On the maximum zone-centre phonon frequency without LO shift and density of crystals that contain carbon

For 13 crystals that contain carbon, the maximum zone-centre phonon frequency without LO shift and density were computed with CP2K using PBE+D3(BJ). The values are collected in the table below.

```
crystal,"max. phonon at Γ, no LO shift (cm⁻¹)",density (g/cm³)
LaC2 (I4/mmm),1672.90,5.384
SiC (Pnnm),943.23,3.103
SiC (wurtzite),842.58,3.252
Si3C (R3m),723.82,2.812
Si4GeC3 (P-43m),658.28,3.652
Ge3C (P3m1),637.16,5.453
Si2GeC (P-4m2),623.34,3.917
GeSn4C3 (P-4m2),554.94,6.359
In2CS (P3m1),522.34,5.390
GeSn4C3 (P-43m),504.68,6.283
GePb4C3 (P-4m2),486.93,8.772
GePb4C3 (P-43m),446.39,8.685
GePb2C (P-4m2),412.51,8.264
```

No crystal in the table exceeds GePb4C3 (P-4m2) in density (8.772 g/cm³), and none falls below Si3C (2.812 g/cm³). Crystals with a higher maximum zone-centre phonon frequency without LO shift tend to have a lower density. A comparison of LaC2 with Si3C runs the other way. With 1672.90 cm⁻¹ against 723.82 cm⁻¹, the maximum zone-centre phonon frequency without LO shift of LaC2 is higher, while its density, 5.384 g/cm³ against 2.812 g/cm³, is higher. In the case of GePb4C3 (P-4m2) and GePb2C, the trend fails as well. With 486.93 cm⁻¹, the maximum zone-centre phonon frequency without LO shift of GePb4C3 (P-4m2) is higher than that of GePb2C (412.51 cm⁻¹), whereas the density of GePb4C3 (P-4m2), at 8.772 g/cm³, is higher than the 8.264 g/cm³ of GePb2C. The 3 crystals that contain lead have a mean density of 8.574 g/cm³, compared with 4.561 g/cm³ for the rest.